The table below lists the surface energy and mean nearest-neighbour distance of 7 films that contain manganese, all calculated with MACE-MPA-0 in MACE.

| crystal | crystal structure | film | surface energy (J/m²) | mean nearest-neighbour distance (Å) |
|---|---|---|---|---|
| MnSi(001) | P2_13 | 4.5 Å | 1.8 | 2.35 |
| Mn2Co(001) | Fmmm | 18.0 Å | 2.9 | 2.38 |
| VMnSi4(100) | C2/m | 3.8 Å | 1.8 | 2.42 |
| MnFeNi2(100) | I-4m2 | 5.3 Å | 2.2 | 2.46 |
| Mn2CoGe(110) | F-43m | 6.0 Å | 1.7 | 2.46 |
| Mn2AlSb(100) | P2_1 | 4.9 Å | 0.8 | 2.53 |
| MnZnTe2(10-10) | P-3m1 | 10.7 Å | 0.2 | 2.82 |

The surface energy spans from 0.2 J/m² for MnZnTe2(10-10) up to 2.9 J/m² for Mn2Co(001). There is a general trend in the table for the mean nearest-neighbour distance to be smaller where the surface energy is higher. One exception is MnFeNi2(100). Its surface energy is higher than that of MnSi(001) (2.2 J/m² against 1.8 J/m²), yet its mean nearest-neighbour distance is larger (2.46 Å against 2.35 Å).